Calculated density and volume per atom of crystals of three elements

Listed below are the density and volume per atom of 13 crystals of three elements, as calculated in VASP 6.6.1 with PBE0.

```
crystal,density (g/cm³),volume per atom (Å³)
HgPbTe2 (P-4m2),6.638,41.47
HgPbSe2 (P-4m2),6.797,34.55
AlAgTe2 (I-42d),5.271,30.72
HgPbS2 (P-4m2),6.395,30.63
Pb4TeSe3 (Cmmm),8.113,30.53
AlAuTe2 (I-42d),6.655,29.89
AgBiTe2 (R-3m),8.085,29.37
AlCuTe2 (I-42d),5.189,27.66
Ge4TeSe3 (Cmmm),5.864,23.19
GaCuSe2 (I-42d),5.469,22.10
Bi2SeO2 (I4/mmm),9.554,18.39
Sb2SeO2 (I4/mmm),7.093,16.60
ScInN2 (P-4m2),5.217,14.94
```

There is no evident relation in this table between the volume per atom of a crystal and its density. Density may be expressed as the ratio of the mean atomic mass to the volume per atom. When these quantities are given in u and Å³ respectively, the factor 1.6605 converts the result to g/cm³. In volume per atom, AlAgTe2 and Pb4TeSe3 are almost equal, at 30.72 Å³ and 30.53 Å³. In density, by contrast, they differ distinctly, at 5.271 g/cm³ and 8.113 g/cm³.